For 11 crystals that contain tellurium, the table gives the band gaps as calculated with TM in VASP. The crystal structures used here are relaxed beforehand with r2SCAN+rVV10. The column for mean atomic mass comes from the formula alone.

| crystal | mean atomic mass (u) | band gap (eV) |
|---|---|---|
| ReTe2 (P6_3/mmc) | 147.1 | 0.00 |
| WTe2 (R3m) | 146.3 | 0.98 |
| Bi2Te2S (R-3m) | 141.0 | 0.43 |
| PtTeSe (P-3m1) | 133.9 | 0.00 |
| MoTe2 (P6_3/mmc) | 117.0 | 0.79 |
| VTe2 (P6_3/mmc) | 102.0 | 0.00 |
| Ge4Te3Se (Pmc2_1) | 94.0 | 0.43 |
| Mo4Te5S3 (Cm) | 93.2 | 0.68 |
| Sc2TeSe2 (R3m) | 75.1 | 0.48 |
| Sc2TeSeS (Cm) | 65.7 | 0.32 |
| Sc2TeS2 (R3m) | 56.3 | 0.16 |

In this table, mean atomic mass and band gap show no clear relation. The mean atomic mass of ReTe2 (147.1 u) is close to that of WTe2 (146.3 u), while their band gaps differ clearly: 0.00 eV against 0.98 eV.